### A data brief on crystals of space group R-3m that contain nitrogen: density, lattice parameter c and mean nearest-neighbour distance

We calculated the density, lattice parameter c and mean nearest-neighbour distance of 7 crystals of space group R-3m that contain nitrogen with RPBE, using VASP 6.6.1. The results are summarized in the table. The mean atomic mass in the table follows from the chemical formula alone.

```
crystal  density (g/cm³)   c (Å)  mean atomic mass (u)  mean nearest-neighbour distance (Å)
Hf2PN             11.146  17.651                 100.5                                 2.39
ScGaN2             5.438  15.071                  35.7                                 2.21
Ti2PN              4.624  17.071                  35.2                                 2.25
In2CN              7.613  16.995                  63.9                                 2.40
Sc2CN              3.853  16.528                  29.0                                 2.30
ScInN2             6.202  15.902                  46.9                                 2.31
Y2CN               5.308  17.788                  51.0                                 2.50
```

In most cases, a crystal whose mean atomic mass is higher also has a higher density. For Y2CN and ScGaN2, the relation is reversed. The mean atomic mass of Y2CN is higher (51.0 u against 35.7 u), but its density is lower (5.308 g/cm³ against 5.438 g/cm³). The density of a crystal follows from two numbers: the mean atomic mass and the volume per atom. Dividing the first, in u, by the second, in Å³, and multiplying by 1.6605 gives g/cm³. Of all entries, Sc2CN shows the lowest density, 3.853 g/cm³, while Hf2PN shows the highest, 11.146 g/cm³.